For 13 point defects in crystals that contain silicon, the substitution energy and distance to the site's neighbours were calculated with SevenNet-0. The program used was SevenNet 0.13.0. The table below shows the results.

| crystal | crystal structure | defect | substitution energy (eV) | mean distance to neighbours (Å) |
|---|---|---|---|---|
| PdSi | P2_13 | Sn-doped, cell of 32 atoms | 0.163 | 3.06 |
| Ta5Si3 | I4/mcm | Ge-doped, cell of 32 atoms | 0.495 | 2.80 |
| NiPtSiGe | Pm | Zn-doped, cell of 32 atoms | 1.413 | 2.70 |
| RuSi | CsCl type | Ga-doped, cell of 32 atoms | 0.197 | 2.61 |
| Si3Sn | Cm | Al-doped, cell of 24 atoms | −0.094 | 2.56 |
| CoSi2 | fluorite | Ni-doped, cell of 48 atoms | −0.347 | 2.51 |
| SiGe | zinc blende | Ga-doped, cell of 32 atoms | −0.050 | 2.44 |
| Pt2Si3 | P6_3/mmc | Fe-doped, cell of 30 atoms | 0.096 | 2.36 |
| Si9Ge | Imm2 | B-doped, cell of 30 atoms | 0.498 | 2.14 |
| Na2CdSiO4 | C222_1 | In-doped, cell of 32 atoms | 6.686 | 2.06 |
| Si4Ge3C | P-43m | Al-doped, cell of 32 atoms | −0.144 | 1.98 |
| Si3Ge3N8 | Cc | Ga-doped, cell of 28 atoms | 0.672 | 1.89 |
| SnSiO4 | C222_1 | Ge-doped, cell of 24 atoms | −0.840 | 1.76 |

The largest distance to the site's neighbours in the table belongs to Sn-doped PdSi (3.06 Å), and the smallest to Ge-doped SnSiO4 (1.76 Å). Knowing the substitution energy of a crystal in this table does not tell us much about its distance to the site's neighbours. Ge-doped Ta5Si3 and B-doped Si9Ge have nearly the same substitution energy (0.495 eV and 0.498 eV), but clearly different distances to the site's neighbours (2.80 Å and 2.14 Å).